## Mean nearest-neighbour distance and maximum zone-centre phonon frequency without LO shift of crystals that contain tin

Below are mean nearest-neighbour distance and maximum zone-centre phonon frequency without LO shift for 8 crystals that contain tin. Every value is a calculated result. The calculations used HSE06 and were run in VASP.

| crystal | mean nearest-neighbour distance (Å) | max. phonon at Γ, no LO shift (cm⁻¹) |
|---|---|---|
| SnO2 (rutile) | 2.06 | 775 |
| BaSnO3 (cubic perovskite) | 2.23 | 626 |
| SiSn (P-3m1) | 2.53 | 465 |
| ZnSnP2 (I-42d) | 2.43 | 360 |
| TiPdSn (half-Heusler) | 2.66 | 223 |
| TaIrSn (half-Heusler) | 2.67 | 202 |
| ZrPdSn (half-Heusler) | 2.75 | 198 |
| HfPdSn (half-Heusler) | 2.73 | 193 |

In this table, a larger mean nearest-neighbour distance tends to go with a lower maximum zone-centre phonon frequency without LO shift. The tendency has exceptions. SiSn and ZnSnP2 are an example of an exception. Although the mean nearest-neighbour distance of SiSn is larger, at 2.53 Å against 2.43 Å, its maximum zone-centre phonon frequency without LO shift is higher, at 465 cm⁻¹ against 360 cm⁻¹. Consider the 3 crystals that contain palladium. Their maximum zone-centre phonon frequency without LO shift averages 205 cm⁻¹. The remaining crystals average 486 cm⁻¹. The series TiPdSn 223 cm⁻¹, ZrPdSn 198 cm⁻¹, HfPdSn 193 cm⁻¹ replaces one element by the next one down its group. Each step lowers the maximum zone-centre phonon frequency without LO shift. For SnO2, the maximum zone-centre phonon frequency without LO shift is 775 cm⁻¹. No other crystal in the table reaches this value. At the other end, HfPdSn has the lowest maximum zone-centre phonon frequency without LO shift, 193 cm⁻¹.